Films with (110) faces, calculated surface energy and mean nearest-neighbour distance

Calculated with SevenNet-0+D3(BJ) in SevenNet 0.13.0: surface energy and mean nearest-neighbour distance for 13 films with (110) faces.

| crystal | crystal structure | film | surface energy (J/m²) | mean nearest-neighbour distance (Å) |
|---|---|---|---|---|
| GaCuSe2(110) | I-42d | 5.9 Å | 0.563 | 2.37 |
| HfSiO4(110) | I4_1/amd | 7.0 Å | 1.570 | 1.73 |
| CsF(110) | rock salt | 12.6 Å | 0.380 | 2.90 |
| GaCuTe2(110) | I-42d | 8.5 Å | 0.512 | 2.55 |
| Ba2YNbO6(110) | Fm-3m | 5.9 Å | 1.359 | 2.13 |
| LiCl(110) | rock salt | 3.6 Å | 0.445 | 2.31 |
| Ta2O5(110) | Cmmm | 3.7 Å | 0.763 | 1.90 |
| InP(110) | zinc blende | 6.3 Å | 0.744 | 2.53 |
| MgSe(110) | zinc blende | 12.6 Å | 0.700 | 2.53 |
| RbI(110) | CsCl type | 15.4 Å | 0.192 | 3.78 |
| SiO2(110) | rutile | 14.7 Å | 1.659 | 1.75 |
| ZrNF(110) | half-Heusler | 7.3 Å | 0.817 | 2.08 |
| LaOF(110) | half-Heusler | 8.2 Å | 0.853 | 2.34 |

Mean nearest-neighbour distance tends to be smaller where surface energy is higher. Compare InP(110) and LiCl(110). InP(110) has a higher surface energy (0.744 J/m² vs 0.445 J/m²), but its mean nearest-neighbour distance is larger: 2.53 Å vs 2.31 Å.